For 9 crystals that contain gold, the minimum direct gap and formation energy were calculated with PBEsol. The calculations were run in VASP 6.6.1, and the results are collected in the table.

```
crystal            minimum direct gap (eV)  formation energy (eV/atom)
RbAuS (Cmcm)                           2.1                     -0.7354
Au5PS4Cl2 (Cm)                         1.4                     -0.0593
Au3PS4 (Pmn2_1)                        1.2                     -0.0046
Rb3AuGe4 (Pmmn)                        1.0                     -0.2569
La2CuAuSe4 (Pma2)                      1.0                     -1.3040
AuAsF4 (Cmmm)                          0.9                     -1.2626
Au3N (ReO3 type)                       0.9                      0.8414
InAu7O4 (C2/m)                         0.6                      0.0004
ScAuF4 (R-3m)                          0.6                     -2.5459
```

Among the listed crystals, 3 contain sulfur. Their mean minimum direct gap is 1.6 eV, against 0.8 eV for the others. No clear relation between minimum direct gap and formation energy is seen in this table.